**Maximum zone-centre phonon frequency without LO shift, minimum optical phonon frequency, Debye temperature and density for crystals that contain tungsten**

For 13 crystals that contain tungsten, UPET calculations at the PET-MAD-S 1.6 level give the maximum zone-centre phonon frequency without LO shift, minimum optical phonon frequency, Debye temperature and density shown below.

| crystal | structure | max. phonon at Γ, no LO shift (cm⁻¹) | min. optical phonon at Γ (cm⁻¹) | elastic Debye temperature (K) | density (g/cm³) |
|---|---|---|---|---|---|
| WSe3 | ReO3 type | 233 | -75.7 | 212.5 | 6.0 |
| WS3 | ReO3 type | 356 | -54.1 | 304.2 | 4.6 |
| W5Se8 | C2/m | 288 | 34.5 | 257.1 | 10.0 |
| Ta2NbWS8 | P2/m | 449 | 74.6 | 392.3 | 6.5 |
| NbWAsC | Pmma | 794 | 92.3 | 372.7 | 10.6 |
| NbWMo2 | Cmm2 | 219 | 93.5 | 355.8 | 11.9 |
| WMoC | Pca2_1 | 689 | 100.2 | 426.5 | 13.0 |
| Nb3W5 | Im-3m | 223 | 116.2 | 304.4 | 14.9 |
| TaW2Mo | Pmmm | 223 | 121.0 | 319.8 | 16.4 |
| WMoSi4 | Cmme | 442 | 132.7 | 642.0 | 8.2 |
| HfWN2 | P-6 | 716 | 143.3 | 494.0 | 14.0 |
| W2MoSi5Ge | Fmm2 | 425 | 143.8 | 581.7 | 9.2 |
| W2MoSi6 | C222 | 425 | 150.3 | 570.6 | 8.8 |

Of all entries, WMoSi4 has the highest Debye temperature (642.0 K) and WSe3 the lowest (212.5 K). Crystals with a higher minimum optical phonon frequency mostly have a higher Debye temperature as well. Against this tendency, the minimum optical phonon frequency of Nb3W5 exceeds that of Ta2NbWS8 (116.2 cm⁻¹ against 74.6 cm⁻¹), while its Debye temperature is lower: 304.4 K against 392.3 K. TaW2Mo and NbWAsC are another exception. TaW2Mo has the higher minimum optical phonon frequency (121.0 cm⁻¹ against 92.3 cm⁻¹), yet its Debye temperature is lower than that of NbWAsC (319.8 K against 372.7 K). Averaged over the 3 crystals that contain silicon, the Debye temperature is 598.1 K. Over the remaining crystals it is 343.9 K. In this table, a frequency below zero marks an imaginary mode and thus a structure that is not stable in this form.